What follows is a set of 12 single layers that contain sulfur, with the electron affinity and ionisation energy of each worked out by calculation with SCAN in VASP. The structures used here come from an earlier relaxation with r2SCAN, a different method from the one used for the values.

```
crystal,electron affinity (eV),ionisation energy (eV)
Pt3Te2Se2S2,4.34,5.274
Al3Se2S,3.84,6.129
Pt3Te4S2,4.26,4.782
Zr2HfTiS8,5.50,6.647
HfSeS,5.12,6.129
Sb2S2O,3.40,5.585
Hf2TeSeS2,5.17,5.460
Al6Se5S,3.80,6.084
ZrHf2TiS8,5.48,6.620
Sn2SeS3,5.21,6.584
CrAsS4,5.57,6.371
HfSn3Se2S6,5.79,6.586
```

The electron affinity and the ionisation energy move together for most of these crystals, a larger electron affinity generally coming with a higher ionisation energy. The comparison of Hf2TeSeS2 with Al3Se2S goes against the trend. With 5.17 eV to 3.84 eV, Hf2TeSeS2 has the larger electron affinity, but with 5.460 eV to 6.129 eV, its ionisation energy is the lower of the two. Averaged over the 5 crystals that contain hafnium, the electron affinity is 5.41 eV. For the others, it is 4.35 eV.